Computed values for crystals of space group P3m1: minimum optical phonon frequency and c-axis lattice thermal conductivity at 300 K

The table lists the minimum optical phonon frequency and c-axis lattice thermal conductivity at 300 K of 7 crystals of space group P3m1, calculated with PET-MAD-S 1.6 in UPET 0.3.1.

<table>
<tr><th>crystal</th><th>min. optical phonon at Γ (cm⁻¹)</th><th>c-axis lattice thermal conductivity at 300 K (W/(m K))</th></tr>
<tr><td>GaIn5P6</td><td>35</td><td>32.87</td></tr>
<tr><td>Al2SbP</td><td>77</td><td>24.47</td></tr>
<tr><td>MgHgSe2</td><td>41</td><td>1.51</td></tr>
<tr><td>MgCdSe2</td><td>51</td><td>7.69</td></tr>
<tr><td>AlGa2P3</td><td>75</td><td>40.19</td></tr>
<tr><td>Zn3Hg3Se2S4</td><td>21</td><td>0.62</td></tr>
<tr><td>CdHgS2</td><td>29</td><td>1.19</td></tr>
</table>

No crystal in the table has a minimum optical phonon frequency above that of Al2SbP, which is 77 cm⁻¹, and none has one below that of Zn3Hg3Se2S4, which is 21 cm⁻¹. As a tendency, a higher c-axis lattice thermal conductivity at 300 K goes with a higher minimum optical phonon frequency. A few crystals may depart from it.

An exception can be seen in GaIn5P6 and MgCdSe2. With a c-axis lattice thermal conductivity at 300 K of 32.87 W/(m K) against 7.69 W/(m K), GaIn5P6 has the higher c-axis lattice thermal conductivity at 300 K, and still its minimum optical phonon frequency is lower: 35 cm⁻¹ against 51 cm⁻¹ for MgCdSe2. Averaged over the 3 crystals that contain mercury, the minimum optical phonon frequency comes to 30 cm⁻¹, compared with 60 cm⁻¹ for the rest.